### Crystals of space group I-4, calculated elastic constant C33, transverse speed of sound and mean nearest-neighbour distance

Calculations with PET-MAD-S 1.6 in UPET were performed for 9 crystals of space group I-4, and the resulting elastic constant C33, transverse speed of sound and mean nearest-neighbour distance are collected in the table below.

| crystal | C33 (GPa) | transverse speed of sound (km/s) | mean nearest-neighbour distance (Å) |
|---|---|---|---|
| CaAlGaSe4 | 23 | 1.76 | 2.470 |
| MgCu2SnTe4 | 58 | 1.77 | 2.637 |
| BeAg2SnS4 | 71 | 2.07 | 2.268 |
| InCuSn2P4 | 96 | 2.62 | 2.388 |
| Al4GaAs5 | 103 | 3.16 | 2.458 |
| HfGe2SnO8 | 281 | 3.27 | 1.828 |
| AlPO4 | 63 | 3.36 | 1.564 |
| YAl2InN4 | 167 | 3.61 | 1.985 |
| Si4GeC5 | 352 | 6.69 | 1.896 |

The mean nearest-neighbour distance ranges from 1.564 Å for AlPO4 to 2.637 Å for MgCu2SnTe4. For most entries, a larger mean nearest-neighbour distance is accompanied by a lower transverse speed of sound. This does not hold for Al4GaAs5 and BeAg2SnS4. The mean nearest-neighbour distance of Al4GaAs5 is larger (2.458 Å against 2.268 Å), but its transverse speed of sound is higher (3.16 km/s against 2.07 km/s). The calculations do not establish that every crystal listed can be made. Some are hypothetical and exist only on paper.